Calculations with PBEsol in VASP 6.6.1 provided the net spin moments per atom of 16 crystals of space group C2/c, which are listed in the table below. The mean atomic mass requires no calculation, since it is determined by the formula alone.

| crystal | mean atomic mass (u) | net moment per atom (μB) |
|---|---|---|
| KMnSe2 | 62.99 | 0.000 |
| Mn5B2 | 42.33 | 0.258 |
| CrSeO4 | 32.49 | 0.667 |
| LiMn2O3 | 27.47 | 1.332 |
| V3O5 | 29.10 | 0.619 |
| Cr2F5 | 28.43 | 1.000 |
| CaCoSi2O6 | 25.12 | 0.300 |
| La2FeCoO6 | 48.86 | 0.442 |
| Na2Fe3P2Cl2 | 38.48 | 0.665 |
| CuSi2SnO6 | 33.44 | 0.100 |
| SmB3O6 | 27.88 | 0.500 |
| NbVO4 | 34.64 | 0.332 |
| Co4B3 | 38.31 | 0.128 |
| Li2MnF5 | 20.48 | 0.500 |
| FeNi | 57.27 | 1.577 |
| GdNbO4 | 52.36 | 1.167 |

Here the mean atomic mass varies without clear regard to the net spin moment per atom. Of all entries, FeNi shows the largest net spin moment per atom and KMnSe2 the smallest, with values of 1.577 μB and 0.000 μB.